Calculations with r2SCAN, performed in VASP, provide the Fermi velocity and lattice parameter a of the 9 crystals of space group P3m1 that contain antimony gathered in the following table.

| crystal | mean Fermi velocity (×10⁵ m/s) | a (Å) |
|---|---|---|
| BSbP2 | 12.5 | 3.1617 |
| InBSbP | 7.7 | 3.2010 |
| MgSiSb2 | 3.3 | 4.3842 |
| GaInSbN | 5.5 | 3.9047 |
| InAuSb2 | 6.5 | 4.3273 |
| MgGeSb2 | 3.2 | 4.4600 |
| CdSnSb2 | 3.3 | 4.6383 |
| InBSb2 | 4.4 | 4.1085 |
| PdPtSbI | 4.7 | 4.1055 |

- Among these crystals, BSbP2 has the highest Fermi velocity, at 12.5 ×10⁵ m/s, while MgGeSb2 has the lowest, at 3.2 ×10⁵ m/s.
- On the whole, the Fermi velocity is lower where the lattice parameter a is larger, although the trend is not strict.
- Among the departures from this tendency is InAuSb2. Its lattice parameter a of 4.3273 Å exceeds the 4.1055 Å of PdPtSbI, whereas its Fermi velocity (6.5 ×10⁵ m/s) is higher than the 4.7 ×10⁵ m/s found for PdPtSbI.
- Consider BSbP2 and InBSbP: their lattice parameters a nearly coincide (3.1617 Å and 3.2010 Å), whereas the Fermi velocity is 12.5 ×10⁵ m/s for the former and 7.7 ×10⁵ m/s for the latter.
- For the 3 entries that contain boron, the mean Fermi velocity comes to 8.2 ×10⁵ m/s. The other entries average 4.4 ×10⁵ m/s.

Calculations of this kind do not show whether all of these crystals can be made, and some of them exist only on paper.